## Calculated elastic constant C11 and Young's modulus of crystals of space group I4/mmm that contain oxygen

This report covers 10 crystals of space group I4/mmm that contain oxygen. Their elastic constant C11 and Young's modulus were obtained from r2SCAN calculations carried out in the unnamed plane-wave code and are given in the following table.

<table>
<tr><th>crystal</th><th>C11 (GPa)</th><th>Young's modulus (GPa)</th></tr>
<tr><td>Ba8As4H2O</td><td>70.19</td><td>52</td></tr>
<tr><td>Ba2Fe2Se2OF2</td><td>127.62</td><td>92</td></tr>
<tr><td>Ba2Fe2H2Se2O</td><td>116.42</td><td>85</td></tr>
<tr><td>Ba3Sn2O7</td><td>230.79</td><td>174</td></tr>
<tr><td>Ba3Zr2O7</td><td>259.92</td><td>179</td></tr>
<tr><td>SrO2</td><td>178.32</td><td>124</td></tr>
<tr><td>Ba2Fe2Se2Cl2O</td><td>84.08</td><td>56</td></tr>
<tr><td>LiAgO</td><td>118.74</td><td>68</td></tr>
<tr><td>Ba8Sb4H2O</td><td>67.45</td><td>54</td></tr>
<tr><td>BaO2</td><td>138.01</td><td>102</td></tr>
</table>

A higher Young's modulus is, for the most part, accompanied by a higher elastic constant C11. The comparison of Ba2Fe2H2Se2O with LiAgO runs against this tendency. Although the Young's modulus of Ba2Fe2H2Se2O is higher, at 85 GPa compared with 68 GPa, its elastic constant C11 of 116.42 GPa is lower than the 118.74 GPa of LiAgO. A distinction can be drawn between the 3 crystals that contain hydrogen, with a mean elastic constant C11 of 84.69 GPa, and the rest, with 162.50 GPa. The highest elastic constant C11 in the table belongs to Ba3Zr2O7 (259.92 GPa), the lowest to Ba8Sb4H2O (67.45 GPa). Whether every one of these crystals can be prepared is not shown by calculations of this kind, and some exist only on paper.